**Young's modulus, elastic constant C33 and elastic constant C13 across crystals of space group I-4m2**

The table lists the Young's modulus, elastic constant C33 and elastic constant C13 of 12 crystals of space group I-4m2, calculated with PBEsol in Quantum ESPRESSO. Unlike the other columns, the mean atomic mass follows directly from the formula.

```
crystal	Young's modulus (GPa)	C33 (GPa)	C13 (GPa)	mean atomic mass (u)
Cd2HgTe3	37.45	53.3	37.2	134.70
Cd2HgTe2Se	38.26	54.3	39.2	126.60
Zn2HgTe2Se	53.10	68.2	43.8	110.92
In5As2P3	77.00	87.4	48.8	81.69
AlIn2As3	77.85	86.0	47.7	80.23
HfNiRuSi2	247.44	349.5	144.5	78.88
AlGa2Sb2P	87.05	95.4	44.2	73.49
Ga2InAsP2	104.31	110.1	53.0	65.19
Al2GaAs2N	124.33	109.0	71.1	47.92
WSi2C3	232.32	381.5	173.9	46.01
Al3As2N	120.65	111.0	72.8	40.80
Si9Sn	136.11	141.5	57.9	37.15
```

The table shows a tendency for the elastic constant C33 to increase with the Young's modulus. AlIn2As3 breaks the pattern relative to In5As2P3. Its Young's modulus is higher (77.85 GPa against 77.00 GPa), and still its elastic constant C33 is lower (86.0 GPa against 87.4 GPa).